### Computed values of density of states near the Fermi level and volume per atom for crystals of space group P-3m1

The table below contains 11 crystals of space group P-3m1, together with their density of states near the Fermi level and volume per atom as calculated in VASP 6.6.1 with PW91.

```
crystal,DOS within 0.2 eV of the Fermi level (states/eV per atom),volume per atom (Å³)
CoRh,1.4,12.71
Al2CuRu3,1.1,13.42
TiAg,0.9,17.62
TiAl,0.8,16.91
TiAl2Ru3,0.6,13.95
NbAl2Ru3,0.5,14.49
AlPd2Si2,0.4,16.03
AlCo2Si2,0.3,12.41
Si2Sn,0.3,24.90
Al3Ni2,0.3,13.89
AlIr2Si2,0.2,15.13
```

The density of states near the Fermi level is highest for CoRh, at 1.4 states/eV per atom, and lowest for AlIr2Si2, at 0.2 states/eV per atom. There is no clear tendency linking the volume per atom to the density of states near the Fermi level here. For the 4 crystals that contain silicon, the density of states near the Fermi level averages 0.3 states/eV per atom. The other crystals average 0.8 states/eV per atom.